# Calculated substitution energy and distance to the site's neighbours of antimony-doped crystals

For 15 antimony-doped crystals we calculated the substitution energy and distance to the site's neighbours with PBEsol, running the unnamed code, and the results are summarised below.

| crystal | crystal structure | defect | substitution energy (eV) | mean distance to neighbours (Å) |
|---|---|---|---|---|
| VMoN2 | P-6m2 | Sb-doped, cell of 36 atoms | 6.900 | 2.25 |
| ZrN | rock salt | Sb-doped, cell of 32 atoms | 6.813 | 2.30 |
| MgSiO3 | R-3 | Sb-doped, cell of 40 atoms | 6.686 | 2.09 |
| NbN | WC type | Sb-doped, cell of 36 atoms | 5.301 | 2.37 |
| TaSi4C5 | P3m1 | Sb-doped, cell of 40 atoms | 2.991 | 2.15 |
| UOs2Si2 | I4/mmm | Sb-doped, cell of 40 atoms | 2.201 | 2.56 |
| ZnSiP2 | I-42d | Sb-doped, cell of 32 atoms | 2.171 | 2.55 |
| LiInSe2 | I4_1/amd | Sb-doped, cell of 32 atoms | 2.015 | 2.94 |
| Ni3Si | Cu3Au type | Sb-doped, cell of 32 atoms | 1.666 | 2.54 |
| SnPb4TeSe4 | Cm | Sb-doped, cell of 30 atoms | 1.205 | 2.92 |
| Cu2HgSnTe4 | I-42m | Sb-doped, cell of 32 atoms | 0.880 | 2.86 |
| FeCo | CsCl type | Sb-doped, cell of 32 atoms | 0.597 | 2.52 |
| Fe | bcc | Sb-doped, cell of 32 atoms | 0.420 | 2.53 |
| Ge2Sn3 | Cm | Sb-doped, cell of 30 atoms | 0.057 | 3.13 |
| Pd | fcc | Sb-doped, cell of 27 atoms | -2.066 | 2.76 |

The substitution energy generally runs against the distance to the site's neighbours: where one is larger, the other is usually lower. Not every pair fits. Sb-doped LiInSe2 has a distance to the site's neighbours of 2.94 Å and Sb-doped Fe one of 2.53 Å, yet the substitution energy of Sb-doped LiInSe2 (2.015 eV) is higher than that of Sb-doped Fe (0.420 eV). Sb-doped Ge2Sn3 has the largest distance to the site's neighbours in the table (3.13 Å), and Sb-doped MgSiO3 the smallest distance to the site's neighbours (2.09 Å). Splitting the table, the 3 crystals that contain tin give a mean distance to the site's neighbours of 2.97 Å, the remainder 2.46 Å.

Each defect is neutral, and its energy assumes atoms are exchanged with the pure elements.